Band gap, lattice parameter a and elastic constant C11 of crystals of space group P4mm that contain oxygen

Each row of the table is one of 7 crystals of space group P4mm that contain oxygen. The columns give the band gap, lattice parameter a and elastic constant C11. These are results of PBE+D3(BJ) calculations in VASP. Measured band gaps are usually larger than those calculated with PBE+D3(BJ). Calculations of this kind do not show whether all of these crystals can be made. Some of them exist only on paper.

| crystal | band gap (eV) | a (Å) | C11 (GPa) |
|---|---|---|---|
| CuSnO2 | 0.00 | 3.8470 | 140.4 |
| GaCuO2 | 0.00 | 3.9299 | 102.8 |
| TlSbO2 | 1.14 | 3.8007 | 99.2 |
| Bi2IBrO2 | 1.59 | 3.9668 | 109.6 |
| MgPbO2 | 1.66 | 3.9977 | 120.3 |
| LuScI2O2 | 2.08 | 3.7681 | 151.7 |
| LuScBr2O2 | 3.49 | 3.6687 | 161.9 |

As a rule, a higher elastic constant C11 goes with a larger band gap in this table. An exception is CuSnO2. Its elastic constant C11 of 140.4 GPa is higher than the 109.6 GPa of Bi2IBrO2. Its band gap of 0.00 eV is smaller than the 1.59 eV of Bi2IBrO2. The highest elastic constant C11 in the table belongs to LuScBr2O2, at 161.9 GPa. The lowest belongs to TlSbO2, at 99.2 GPa.